Computed mean nearest-neighbour distance and minimum optical phonon frequency for a set of crystals of space group I4/mmm that contain silicon

Listed below are 13 crystals of space group I4/mmm that contain silicon with their mean nearest-neighbour distance and minimum optical phonon frequency, as obtained from PBEsol calculations in Quantum ESPRESSO 7.5.

```
crystal   mean nearest-neighbour distance (Å)  min. optical phonon at Γ (cm⁻¹)
BaMg2Si2                                2.775                              112
ScCu2Si2                                2.416                              141
LaIr2Si2                                2.562                              115
YRu2Si2                                 2.514                              143
CaAu2Si2                                2.589                               56
ZrNi2Si2                                2.373                              171
Ni2Si                                   2.277                              220
LaCo2Si2                                2.435                              157
LaRh2Si2                                2.555                              125
CaNi2Si2                                2.436                              145
SrAg2Si2                                2.629                               92
HfCo2Si2                                2.341                              144
VSi2                                    2.542                              307
```

Among the listed crystals, the mean nearest-neighbour distance of BaMg2Si2 is largest and that of Ni2Si is smallest, with 2.775 Å and 2.277 Å respectively. For most crystals in the table, a higher minimum optical phonon frequency is accompanied by a smaller mean nearest-neighbour distance. One deviation is found for VSi2 and HfCo2Si2. The minimum optical phonon frequency is 307 cm⁻¹ for VSi2 and 144 cm⁻¹ for HfCo2Si2, while the mean nearest-neighbour distance is 2.542 Å and 2.341 Å, so the mean nearest-neighbour distance of VSi2 is larger despite its higher minimum optical phonon frequency. The series LaCo2Si2 2.435 Å, LaRh2Si2 2.555 Å, LaIr2Si2 2.562 Å differs only in one element, taken from successive periods of the same group. The mean nearest-neighbour distance becomes larger at every step.